Calculated data: density and band gap of 12 crystals that contain magnesium. Method: TPSS. Program: VASP. The mean atomic mass is not a calculated result. It follows from the formula.

| crystal | mean atomic mass (u) | density (g/cm³) | band gap (eV) |
|---|---|---|---|
| Mg4ZnHgAs4 (P3m1) | 66.29 | 5.210 | 0.181 |
| MgSnBiP (I2_12_12_1) | 95.74 | 5.156 | 0.000 |
| Mg3HgSe2S2 (P3m1) | 61.95 | 3.981 | 1.258 |
| MgSe (P6_3mc) | 51.64 | 3.204 | 2.825 |
| MgZnCd8Se10 (Pm) | 88.93 | 5.142 | 0.864 |
| Mg4HfN4 (P-43m) | 36.86 | 4.646 | 2.307 |
| MgPb3 (Cu3Au type) | 161.48 | 9.332 | 0.000 |
| Mg2AgAu (P4/mmm) | 88.36 | 8.204 | 0.000 |
| MgO (wurtzite) | 20.15 | 2.794 | 3.469 |
| MgGaAgPt (F-43m) | 99.24 | 10.142 | 0.000 |
| MgAu (CsCl type) | 110.64 | 10.355 | 0.000 |
| CsMgF3 (cubic perovskite) | 42.84 | 4.760 | 7.126 |

There is a tendency here. Crystals with a higher density usually have a higher mean atomic mass. An example that breaks the trend is Mg4ZnHgAs4, whose density of 5.210 g/cm³ is higher than the 5.142 g/cm³ of MgZnCd8Se10, but whose mean atomic mass of 66.29 u is lower than the 88.93 u of MgZnCd8Se10. A further case runs against the trend. Mg4HfN4 has a higher density than MgSe (4.646 g/cm³ and 3.204 g/cm³). Even so, the mean atomic mass of Mg4HfN4 is lower than that of MgSe (36.86 u and 51.64 u). MgSe: heavier atoms than Mg4HfN4, yet less dense. Cause: volume per atom 26.767 Å³ against 13.173 Å³. Mean density: 4.109 g/cm³ for the 3 crystals that contain selenium, 6.733 g/cm³ for the rest. MgAu has the highest density in the table, 10.355 g/cm³. MgO has the lowest density, 2.794 g/cm³.